**Point defects in crystals that contain scandium compared by maximum atomic spin moment and maximum gap near the Fermi level**

The maximum atomic spin moment and maximum gap near the Fermi level of 10 point defects in crystals that contain scandium were calculated with GPAW 26.7.0 at the PBE level and are collected in the table.

| crystal | crystal structure | defect | max. spin moment of an atom (μB) | max. gap near the Fermi level (eV) |
|---|---|---|---|---|
| Na3ScCl6 | P2_1/c | Zr-doped, cell of 40 atoms | 0.6 | 3.894 |
| Sc3PO7 | R3m | 14.3% F | 0.2 | 3.734 |
| CaSc2SnO6 | R3 | Zn-doped, cell of 40 atoms | 0.1 | 3.130 |
| ScAl4InN6 | Cm | 8.33% Cd | 0.1 | 2.135 |
| ScGaO3 | R3c | 16.7% N | 0.3 | 1.915 |
| ScAl2InN4 | Pm | C-doped, cell of 32 atoms | 0.2 | 1.699 |
| Sc2O3 | R-3c | As-doped, cell of 40 atoms | 0.3 | 1.442 |
| ScAlN2 | P3m1 | Al interstitial, cell of 49 atoms | 0.1 | 0.726 |
| Sc4InN5 | Immm | N interstitial, cell of 31 atoms | 0.1 | 0.320 |
| Sc2MnSe4 | spinel | Sc vacancy, cell of 27 atoms | 4.0 | 0.296 |

The maximum atomic spin moment and the maximum gap near the Fermi level do not appear to be related here in any clear way.